Calculated Young's modulus and bulk modulus of crystals that contain oxygen

This table contains 7 crystals that contain oxygen. Their Young's modulus and bulk modulus were computed in the chgnet package with CHGNet 0.3.0.

<table>
<tr><th>crystal</th><th>Young's modulus (GPa)</th><th>bulk modulus (GPa)</th></tr>
<tr><td>MgZnCd2O4 (R3m)</td><td>68</td><td>95.06</td></tr>
<tr><td>BaHfSO2 (P4/mmm)</td><td>122</td><td>104.72</td></tr>
<tr><td>Sc2Si2O7 (C2/m)</td><td>146</td><td>144.31</td></tr>
<tr><td>AlFeO3 (R3c)</td><td>191</td><td>154.48</td></tr>
<tr><td>TaNbV2O8 (P-1)</td><td>143</td><td>176.70</td></tr>
<tr><td>Ga2O3 (R-3c)</td><td>148</td><td>186.31</td></tr>
<tr><td>HfTi2VO8 (Pmmm)</td><td>199</td><td>220.52</td></tr>
</table>

For HfTi2VO8 a bulk modulus of 220.52 GPa was obtained, the highest in the set, and for MgZnCd2O4 one of 95.06 GPa, the lowest. A tendency is seen for the bulk modulus to rise with the Young's modulus: a higher Young's modulus mostly goes with a higher bulk modulus. An exception is found in Sc2Si2O7 and TaNbV2O8: the Young's modulus of Sc2Si2O7 is higher (146 GPa against 143 GPa), yet its bulk modulus is lower (144.31 GPa against 176.70 GPa).